Crystals of space group P2_1/m and their calculated effective electron mass and mean nearest-neighbour distance

Calculations with PBE in VASP 6.6.1 have given us the effective electron mass and mean nearest-neighbour distance of 8 crystals of space group P2_1/m, which are set out in the table below. No calculation stands behind the mean atomic mass, which we obtained from the formula of each crystal.

```
crystal    mean atomic mass (u)  electron mass (mₑ)  mean nearest-neighbour distance (Å)
LaLuS3                    82.01               0.621                               2.7370
BaCNClO                   42.96               0.796                               1.9229
Hf2GeN4                   69.38               0.423                               1.9563
Mg2Ga2O5                  29.78               0.326                               1.8876
Ge2SnN4                   45.71               0.170                               1.8806
TlGeI3                   131.54               0.351                               2.9612
HfSiGeN4                  47.89               0.454                               1.8243
Cs2Na2TeS                 78.58               0.252                               3.1756
```

- The table suggests that a higher mean atomic mass goes, more often than not, with a larger mean nearest-neighbour distance.
- The comparison between HfSiGeN4 and BaCNClO runs the other way. Although the mean atomic mass of HfSiGeN4 is higher, at 47.89 u against 42.96 u, its mean nearest-neighbour distance is smaller, at 1.8243 Å against 1.9229 Å.
- The largest mean nearest-neighbour distance in the table belongs to Cs2Na2TeS (3.1756 Å), and the smallest to HfSiGeN4 (1.8243 Å).